# Table of lattice parameter a and Drude plasma energy for crystals of space group Immm that contain aluminium

The table below lists the lattice parameter a and Drude plasma energy of 7 crystals of space group Immm that contain aluminium, calculated with r2SCAN in the unnamed code.

```
crystal   a (Å)  Drude plasma energy (eV)
AlRu3      2.90                       5.2
AlMo3      3.17                       4.9
Nb3Al      3.53                       4.5
Lu2AlSi2   4.00                       4.5
Hf2AlSi2   3.84                       4.4
Sc2AlSi2   3.93                       4.3
Zr2AlSi2   3.87                       4.3
```

In most cases, the crystal with the larger lattice parameter a has the lower Drude plasma energy. An example that does not fit is Lu2AlSi2, whose lattice parameter a (4.00 Å) is larger than that of Zr2AlSi2 (3.87 Å), although its Drude plasma energy (4.5 eV) is higher than that of Zr2AlSi2 (4.3 eV).